### Formation energy and density of states near the Fermi level in a set of crystals that contain gallium

For this part of the report we calculated the formation energy and density of states near the Fermi level of 9 crystals that contain gallium using PBE in the unnamed plane-wave code, and the results are collected in the table.

| crystal | structure | formation energy (eV/atom) | DOS within 0.2 eV of the Fermi level (states/eV per atom) |
|---|---|---|---|
| GaPt | P2_13 | −0.6268 | 0.22 |
| ZrGa3 | I4/mmm | −0.4940 | 0.26 |
| Ti2Ga3 | P4/m | −0.4590 | 0.56 |
| La3Ga2TlPb3 | P3 | −0.4495 | 0.67 |
| GaInSbP | R3m | −0.2079 | 0.15 |
| GaTl6Sb | P-6m2 | 0.0470 | 0.46 |
| GaB3As4 | R3m | 0.0592 | 0.05 |
| Ga3Cu3Sn2 | P4mm | 0.0862 | 0.40 |
| Ga3Ge2 | R-3m | 0.1404 | 0.43 |

The highest formation energy we found belongs to Ga3Ge2, at 0.1404 eV/atom. The lowest belongs to GaPt, at −0.6268 eV/atom. The density of states near the Fermi level and the formation energy do not seem to be connected in any clear way here.